**Computed density of states near the Fermi level and substitution energy of cobalt-doped crystals**

For 14 cobalt-doped crystals, we calculated the density of states near the Fermi level and substitution energy with r2SCAN, using VASP. The results are given below.

```
crystal  crystal structure                      defect  DOS within 0.4 eV of the Fermi level (states/eV per atom)  substitution energy (eV)
Si3Sn2C               P3m1  Co-doped, cell of 24 atoms                                                        0.3                     1.080
FeSi             CsCl type  Co-doped, cell of 32 atoms                                                        0.2                     0.019
In2Pt         antifluorite  Co-doped, cell of 24 atoms                                                        0.4                     2.206
Pd2Si                P-62m  Co-doped, cell of 27 atoms                                                        0.3                     0.900
LiPd2Sn            Heusler  Co-doped, cell of 32 atoms                                                        0.4                     1.255
AlFe3                Fm-3m  Co-doped, cell of 32 atoms                                                        0.8                    -0.155
Rh                     fcc  Co-doped, cell of 27 atoms                                                        1.3                     0.231
Ni2Si3            P6_3/mmc  Co-doped, cell of 30 atoms                                                        0.3                     0.106
In3Pd2               P-3m1  Co-doped, cell of 30 atoms                                                        0.3                     1.687
Fe5SiB2             I4/mcm  Co-doped, cell of 32 atoms                                                        0.6                     0.092
LiPd2Ge            Heusler  Co-doped, cell of 32 atoms                                                        0.4                     0.763
Si4Ge3C                R3m  Co-doped, cell of 32 atoms                                                        0.1                     1.364
AlCu               WC type  Co-doped, cell of 36 atoms                                                        0.2                    -0.554
Cu3Pt           Cu3Au type  Co-doped, cell of 32 atoms                                                        0.4                     1.083
```

The highest substitution energy in the set belongs to Co-doped In2Pt, at 2.206 eV, while Co-doped AlCu has the lowest substitution energy, at -0.554 eV. No systematic trend connects the density of states near the Fermi level with the substitution energy in the table. Averaged over the 3 crystals that contain iron, the substitution energy is -0.015 eV, against 0.920 eV for the other crystals. Energies are given for neutral defects, with the pure elements as the source and sink of exchanged atoms.